Table of crystals of space group C2/m with formation energy and net spin moment per atom

Below are 10 crystals of space group C2/m with their formation energy and net spin moment per atom. All values are calculated: PBE+U, run in VASP.

```
crystal	formation energy (eV/atom)	net moment per atom (μB)
Li6V2NiF18	-2.878	0.074
Hf9MnO20	-3.762	0.100
V4Mn3CdO12	-2.208	0.250
Zr2FeCuF11	-3.413	0.267
Li3Cr2AgO6	-1.904	0.333
Mn4Pb2O9F2	-1.856	0.706
K2Mn2O3F2	-2.219	0.889
V2Mn5SbO12	-2.048	1.200
Gd2NiCu4B4	-0.213	1.302
Mn6CrSbO12	-1.908	1.350
```

The formation energy is highest for Gd2NiCu4B4, with -0.213 eV/atom, and lowest for Hf9MnO20, with -3.762 eV/atom. The net spin moment per atom and the formation energy tend to rise together in this table. Compare K2Mn2O3F2 and Li3Cr2AgO6. The net spin moment per atom of K2Mn2O3F2 is larger (0.889 μB against 0.333 μB), but its formation energy, -2.219 eV/atom, is lower than that of Li3Cr2AgO6, -1.904 eV/atom.